### Computed formation energy and density for crystals that contain zirconium

I calculated the formation energy and density of 12 crystals that contain zirconium with MACE-MPA-0, using MACE 0.3.16, and collect the results in the table below.

| crystal | formation energy (eV/atom) | density (g/cm³) |
|---|---|---|
| ZrHf2SiO8 (C222) | -3.341 | 6.481 |
| ZrHf2TiN4 (Pmm2) | -1.771 | 10.064 |
| ZrHf5N6 (C2/m) | -1.809 | 12.577 |
| Sc3Zr2HfFeTe2 (Pm) | -0.583 | 6.923 |
| ZrTa3Nb2N3 (Cm) | -0.955 | 11.349 |
| SrZr2PbO6 (Pmm2) | -2.977 | 6.320 |
| SrCaZr2Nb4O16 (C2) | -3.037 | 5.156 |
| ZrSO (P4/nmm) | -2.512 | 5.535 |
| Zr3Ti4VSi8 (Pmm2) | -0.502 | 4.881 |
| ZrHf2GeO8 (I-42m) | -3.191 | 8.066 |
| BaZrB2O6 (R-3) | -3.084 | 4.198 |
| KZr2BiO6 (Fm-3m) | -2.534 | 6.003 |

I find the highest density for ZrHf5N6 (12.577 g/cm³) and the lowest density for BaZrB2O6 (4.198 g/cm³). Across this set, the density does not follow the formation energy in any clear way. Averaged over the 3 crystals that contain nitrogen, the density is 11.330 g/cm³. For the other crystals the mean is 5.951 g/cm³.